The calculations used PET-OMAD-S as implemented in UPET 0.3.1. They were carried out for 16 point defects in crystals that contain lutetium. The table gives the resulting change in volume per atom and distance to the site's neighbours.

| crystal | crystal structure | defect | change in volume (%) | mean distance to neighbours (Å) |
|---|---|---|---|---|
| LuSe | rock salt | Y-doped, cell of 32 atoms | 0.31 | 2.835 |
| Lu2Zn17 | R-3m | Cd-doped, cell of 38 atoms | 1.60 | 2.663 |
| LuYN2 | P-3m1 | 16.7% S | 7.07 | 2.731 |
| LuInAu2 | Heusler | Ag-doped, cell of 32 atoms | −0.61 | 2.939 |
| LuOs3B2 | P6/mmm | Pt-doped, cell of 36 atoms | 0.24 | 2.214 |
| LuOs2 | P6_3/mmc | 25% Ta | −2.37 | 3.070 |
| Lu8Te | P-62m | W-doped, cell of 27 atoms | −2.03 | 3.352 |
| LuH2 | fluorite | Ti-doped, cell of 24 atoms | −6.34 | 1.985 |
| LuGa3 | Cu3Au type | 12.5% Ta | −1.99 | 2.863 |
| LuSc2N3 | P-3m1 | 16.7% C | 1.92 | 2.309 |
| NaLuS2 | R-3m | Cd-doped, cell of 28 atoms | −1.60 | 2.751 |
| LuNiBi | I-4m2 | Si-doped, −1% biaxial strain in the (001) plane, cell of 24 atoms | −1.19 | 2.593 |
| LuAl2 | cubic Laves | Sr-doped, cell of 24 atoms | 2.39 | 3.285 |
| LuCu5 | F-43m | Zn-doped, cell of 24 atoms | 0.60 | 2.444 |
| Lu2TlAg | Heusler | 12.5% Au | −0.14 | 3.078 |
| LuNi2B2C | I4/mmm | S-doped, cell of 30 atoms | 2.11 | 1.651 |

Sorted by distance to the site's neighbours, the table starts with S-doped LuNi2B2C at 1.651 Å. It ends with W-doped Lu8Te at 3.352 Å. Sorting the crystals by distance to the site's neighbours does not put them in any clear order of change in volume per atom. The distance to the site's neighbours is almost equal for LuYN2 with 16.7% S and Cd-doped NaLuS2, at 2.731 Å and 2.751 Å. The change in volume per atom is not. It is 7.07 % for LuYN2 with 16.7% S and −1.60 % for Cd-doped NaLuS2.